For each of 12 crystals of space group R3 that contain oxygen, we calculated the minimum optical phonon frequency, band gap, volume per atom and effective electron mass with PBEsol, using VASP.

```
crystal     min. optical phonon at Γ (cm⁻¹)  band gap (eV)  volume per atom (Å³)  electron mass (mₑ)
BaSrScNbO6                            -33.8            2.9                 13.38                0.68
CsHgAs3O6                              45.8            1.5                 19.96                1.01
ZnSiBi2O6                              91.1            2.9                 11.43                0.58
TiZn2PbO6                              97.8            1.6                 11.23                0.37
LaSc2BiO6                              97.8            3.0                 13.37                0.69
Hf2ZnCdO6                             106.0            3.3                 12.14                0.41
ZnCdGeSnO6                            109.8            1.5                 11.45                0.19
Lu2MgHfO6                             117.7            4.5                 12.29                0.42
Y3AlO6                                160.1            4.6                 12.46                0.53
Al3InO6                               175.8            3.7                  9.48                0.36
Mg2HfSiO6                             183.7            4.9                  9.93                0.58
Li2NbPO6                              192.8            3.3                  9.48                1.73
```

Of all the crystals in the table, Li2NbPO6 has the highest minimum optical phonon frequency (192.8 cm⁻¹) and BaSrScNbO6 has the lowest minimum optical phonon frequency (-33.8 cm⁻¹). Where the minimum optical phonon frequency is higher, the band gap is usually larger too. The rule does not hold for every pair. Although ZnCdGeSnO6 has the higher minimum optical phonon frequency (109.8 cm⁻¹, compared with -33.8 cm⁻¹ for BaSrScNbO6), its band gap of 1.5 eV is smaller than the 2.9 eV of BaSrScNbO6.

With PBEsol, calculated band gaps usually come out smaller than measured values. In the phonon table, any negative frequency should be taken as an imaginary one. A structure with imaginary frequencies is not stable in the form that was computed.